# Point defects in crystals that contain sulfur: distance to the site's neighbours and change in volume per atom

We calculated the distance to the site's neighbours and change in volume per atom of 8 point defects in crystals that contain sulfur with PBE+D3(BJ), using GPAW, and list them in the table.

| crystal | crystal structure | defect | mean distance to neighbours (Å) | change in volume (%) |
|---|---|---|---|---|
| HfSeS | P3m1 | P-doped, cell of 36 atoms | 2.54 | -1.47 |
| TaMoSe2S2 | P-6m2 | As-doped, cell of 24 atoms | 2.54 | -0.90 |
| WMoTe2S2 | P3m1 | 25% P | 2.41 | -0.68 |
| TaFeS4 | P-6m2 | 6.25% Br | 2.66 | 2.08 |
| WS2 | R3m | 12.5% Sb | 2.74 | 2.45 |
| W2SeS3 | Pmm2 | Bi-doped, cell of 24 atoms | 2.87 | 2.66 |
| PtTeS | P3m1 | 25% Sb | 2.66 | 5.75 |
| GeSnS4 | P3m1 | 25% Cl | 2.68 | 6.40 |

On the whole, the distance to the site's neighbours is larger where the change in volume per atom is larger, although the rule is not strict. PtTeS with 25% Sb and WS2 with 12.5% Sb provide a counterexample. The change in volume per atom of PtTeS with 25% Sb is larger (5.75 % against 2.45 %), but the distance to the site's neighbours of PtTeS with 25% Sb is smaller (2.66 Å against 2.74 Å). Among these crystals, WMoTe2S2 with 25% P has the smallest distance to the site's neighbours, 2.41 Å, and Bi-doped W2SeS3 the largest, 2.87 Å.